## Films that contain copper: surface energy, density of states near the Fermi level and net spin moment per atom

Below are the surface energy, density of states near the Fermi level and net spin moment per atom of 11 films that contain copper, as calculated using PBEsol in GPAW.

| crystal | crystal structure | film | surface energy (J/m²) | DOS within 0.2 eV of the Fermi level (states/eV per atom) | net moment per atom (μB) |
|---|---|---|---|---|---|
| Al2CoCu(110) | P4/mmm | 10.1 Å | 1.76 | 0.5 | 0.088 |
| Ni2Cu3(001) | C2/m | 10.6 Å | 2.59 | 0.9 | 0.090 |
| AlCoCu(110) | half-Heusler | 9.7 Å | 1.46 | 0.8 | 0.127 |
| CoCuO4(100) | Cmmm | 12.1 Å | 0.94 | 0.7 | 0.227 |
| AlCo2Cu(001) | C2/c | 8.3 Å | 1.77 | 1.0 | 0.577 |
| Co2NiCu2(001) | Immm | 18.6 Å | 3.22 | 1.1 | 0.737 |
| Co3Cu2(001) | C2/m | 11.8 Å | 2.36 | 1.0 | 0.977 |
| Co2Ni2Cu(001) | Immm | 6.2 Å | 2.95 | 1.2 | 1.020 |
| Co2NiCu(100) | I4/mmm | 6.9 Å | 2.51 | 1.3 | 1.040 |
| Co3Cu(100) | I4/mmm | 7.0 Å | 2.56 | 1.2 | 1.296 |
| FeCu(110) | P4/mmm | 7.0 Å | 2.16 | 0.9 | 1.370 |

Crystals whose density of states near the Fermi level is higher mostly show a higher surface energy as well. Co2NiCu(100) and Co2NiCu2(001) are an exception: the density of states near the Fermi level of Co2NiCu(100) is higher (1.3 states/eV per atom against 1.1 states/eV per atom), but its surface energy of 2.51 J/m² is lower than that of Co2NiCu2(001) (3.22 J/m²). AlCo2Cu(001) and Ni2Cu3(001) should be flagged as well. In spite of the higher density of states near the Fermi level of AlCo2Cu(001) (1.0 states/eV per atom, compared with 0.9 states/eV per atom for Ni2Cu3(001)), the surface energy of AlCo2Cu(001) is lower, at 1.77 J/m² against 2.59 J/m². The highest surface energy belongs to Co2NiCu2(001) (3.22 J/m²) and the lowest to CoCuO4(100) (0.94 J/m²). The 4 crystals that contain nickel have a mean surface energy of 2.82 J/m², against 1.86 J/m² for the remainder.